Lattice parameter a, maximum zone-centre phonon frequency without LO shift, elastic constant C44 and elastic constant C11 of crystals of the Cu3Au type

The table below lists the lattice parameter a, maximum zone-centre phonon frequency without LO shift, elastic constant C44 and elastic constant C11 of 17 crystals of the Cu3Au type, all calculated with PBEsol in the unnamed code.

```
crystal   a (Å)  max. phonon at Γ, no LO shift (cm⁻¹)  C44 (GPa)  C11 (GPa)
MnAl3    3.8158                                   384       81.2      190.2
LuAl3    4.1440                                   291       72.7      175.4
TaCo3    3.5894                                   267      191.9      415.4
NbCo3    3.5872                                   265      179.1      402.1
Cu3Pt    3.6666                                   240       97.8      245.3
TaRh3    3.8460                                   229      209.9      457.8
NiW3     3.8607                                   227      163.6      345.1
PdIr3    3.8400                                   217      190.7      502.7
Ir3Si    3.7915                                   213      187.6      475.2
YPt3     4.0629                                   203      105.9      282.6
CoAg3    3.9385                                   197       62.1      155.2
Th3Na    4.9464                                   197       37.5       63.4
TiPt3    3.8995                                   177      156.0      386.6
Au3Pd    4.0278                                   174       44.2      204.0
Ag3Au    4.0564                                   172       53.2      159.3
LaIn3    4.7034                                   145       35.8       97.5
ThSn3    4.6872                                   142       48.8      111.0
```

The maximum zone-centre phonon frequency without LO shift is highest for MnAl3, at 384 cm⁻¹, and lowest for ThSn3, at 142 cm⁻¹. On the whole, the lattice parameter a is smaller where the maximum zone-centre phonon frequency without LO shift is higher, although this is a tendency and not a strict rule. LuAl3 and Ir3Si go against this. Although LuAl3 has the higher maximum zone-centre phonon frequency without LO shift of the two (291 cm⁻¹ and 213 cm⁻¹), its lattice parameter a of 4.1440 Å is larger than the 3.7915 Å of Ir3Si. Compare also Th3Na with Ag3Au: with 197 cm⁻¹ against 172 cm⁻¹, the maximum zone-centre phonon frequency without LO shift of Th3Na is higher, and still the lattice parameter a of Th3Na is larger, at 4.9464 Å against 4.0564 Å for Ag3Au.